# Computed change in volume per atom, density of states near the Fermi level and distance to the site's neighbours for point defects in crystals that contain carbon

Below are 7 point defects in crystals that contain carbon with their change in volume per atom, density of states near the Fermi level and distance to the site's neighbours, each calculated with PBEsol using Quantum ESPRESSO.

| crystal | crystal structure | defect | change in volume (%) | DOS within 0.4 eV of the Fermi level (states/eV per atom) | mean distance to neighbours (Å) |
|---|---|---|---|---|---|
| ZrHfSeC | R3m | 14.3% P, −2.4% biaxial strain in the (0001) plane | -0.84 | 0.285 | 2.696 |
| Nb4C3 | R-3m | N-doped, cell of 28 atoms | -0.18 | 0.335 | 2.251 |
| Hf3CN2 | P2/m | 25% O | 0.28 | 0.278 | 2.330 |
| Si3Ge2C | P3m1 | Sn-doped, cell of 24 atoms | 2.35 | 0.169 | 2.480 |
| WSiC2 | P3m1 | 6.25% P | 2.83 | 0.313 | 2.246 |
| MoSiC2 | R3m | In-doped, cell of 28 atoms | 2.96 | 0.445 | 2.196 |
| ZrTiCN | P4/mmm | Pb-doped, cell of 32 atoms | 3.64 | 0.323 | 2.459 |

The table shows a tendency for the distance to the site's neighbours to be smaller when the density of states near the Fermi level is higher. Against the trend, the distance to the site's neighbours of ZrHfSeC with 14.3% P is larger than that of Hf3CN2 with 25% O, 2.696 Å against 2.330 Å, although its density of states near the Fermi level is higher, 0.285 states/eV per atom against 0.278 states/eV per atom. No crystal here exceeds In-doped MoSiC2 in density of states near the Fermi level (0.445 states/eV per atom), and none falls below Sn-doped Si3Ge2C (0.169 states/eV per atom).